The table holds calculated mean nearest-neighbour distance and formation energy for 11 crystals of space group Pm. The method was PBE, and the program was VASP 6.6.1.

```
crystal        mean nearest-neighbour distance (Å)  formation energy (eV/atom)
InCu3Ag2Sn2                                 2.7065                       0.069
Ti4Ni2PdPtSi4                               2.4353                      -0.886
SiGe                                        2.4015                       0.018
Ni3Pt5Si3Ge                                 2.3653                      -0.502
Mg3Zn5S8                                    2.3646                      -0.995
Co2PtIrSi4                                  2.3123                      -0.623
MgZn3Cd2O6                                  2.0868                      -1.367
Fe2NiOsB4                                   1.9759                      -0.256
YAl2InN4                                    1.9726                      -0.952
Zn2Al2GaInO8                                1.9452                      -2.070
Ta3SbO10                                    1.9430                      -2.441
```

As a rule, the mean nearest-neighbour distance is larger in the crystals whose formation energy is higher. The rule is not strict. Compare Fe2NiOsB4 and Ti4Ni2PdPtSi4. The formation energy is higher for Fe2NiOsB4, -0.256 eV/atom against -0.886 eV/atom. Still, the mean nearest-neighbour distance of Fe2NiOsB4 is smaller, 1.9759 Å against 2.4353 Å. Likewise, YAl2InN4 does not follow the trend when set beside MgZn3Cd2O6. It has a higher formation energy (-0.952 eV/atom against -1.367 eV/atom). Yet its mean nearest-neighbour distance is smaller (1.9726 Å against 2.0868 Å). The formation energy ranges from -2.441 eV/atom for Ta3SbO10 to 0.069 eV/atom for InCu3Ag2Sn2.